The table lists minimum direct gap, effective electron mass and mean nearest-neighbour distance for 11 crystals that contain tin, calculated with vdW-DF-C09 in SIESTA 5.4.2. Unlike the other columns, the mean atomic mass is fixed by the formula alone.

\begin{tabular}{lrrrrr}
\hline
crystal & structure & mean atomic mass (u) & minimum direct gap (eV) & electron mass (mₑ) & mean nearest-neighbour distance (Å) \\
\hline
BaSnO2 & P4/nmm & 72.01 & 2.1 & 1.032 & 2.42 \\
SrTiSnPbO6 & P4/mmm & 55.74 & 2.4 & 0.447 & 2.15 \\
MgSn3O4 & I4mm & 55.55 & 1.8 & 0.309 & 2.11 \\
SnPbO3 & cubic perovskite & 74.78 & 1.7 & 0.203 & 2.23 \\
Si3SnO8 & C2/m & 27.58 & 2.8 & 0.361 & 1.82 \\
Sr2TiSnO6 & Fm-3m & 43.78 & 3.2 & 0.455 & 2.13 \\
SrTi2SnO6 & P4/mmm & 39.81 & 1.7 & 0.588 & 2.11 \\
Ba2ZrSnO6 & P4/mmm & 58.06 & 2.2 & 0.292 & 2.25 \\
Zn2CdSnO4 & Pm & 53.23 & 1.8 & 0.505 & 2.04 \\
SnSiO4 & Pmn2\_1 & 35.13 & 1.6 & 0.281 & 1.87 \\
MgSn7O8 & R3m & 61.45 & 1.1 & 0.891 & 2.20 \\
\hline
\end{tabular}

A larger mean nearest-neighbour distance generally goes with a higher mean atomic mass here, though not in every case. Not every pair fits. Although the mean nearest-neighbour distance of Sr2TiSnO6 is larger than that of MgSn3O4 (2.13 Å, 2.11 Å), its mean atomic mass, 43.78 u, is lower than the 55.55 u of MgSn3O4. No crystal in the table exceeds BaSnO2 in mean nearest-neighbour distance (2.42 Å), and none falls below Si3SnO8 (1.82 Å).